### Band gap and ionisation energy for films that contain sulfur

Calculated values (HSE06, Quantum ESPRESSO 7.5) of the band gap and ionisation energy are tabulated for 8 films that contain sulfur. Prior to these calculations, all structures had been relaxed with r2SCAN.

```
crystal         crystal structure    film  band gap (eV)  ionisation energy (eV)
MgNb2S4(001)                 Pnnm   6.7 Å            0.6                   4.435
Ba2S3(110)                 I4_1md   6.2 Å            2.7                   4.554
LaCuSO(100)                P4/nmm   7.9 Å            2.8                   4.593
ZrS2(100)                  Pca2_1  12.8 Å            2.0                   4.722
SrS(001)                rock salt  12.0 Å            3.5                   5.151
NaHS(100)                  P2_1/m  11.3 Å            4.0                   5.657
HgS(10-10)               wurtzite  14.4 Å            0.9                   6.083
Zr2HfS6(10-10)              P-3m1   8.1 Å            2.0                   7.113
```

The highest ionisation energy in the table is found for Zr2HfS6(10-10) (7.113 eV), the lowest for MgNb2S4(001) (4.435 eV). The band gap does not follow the ionisation energy in any clear way here.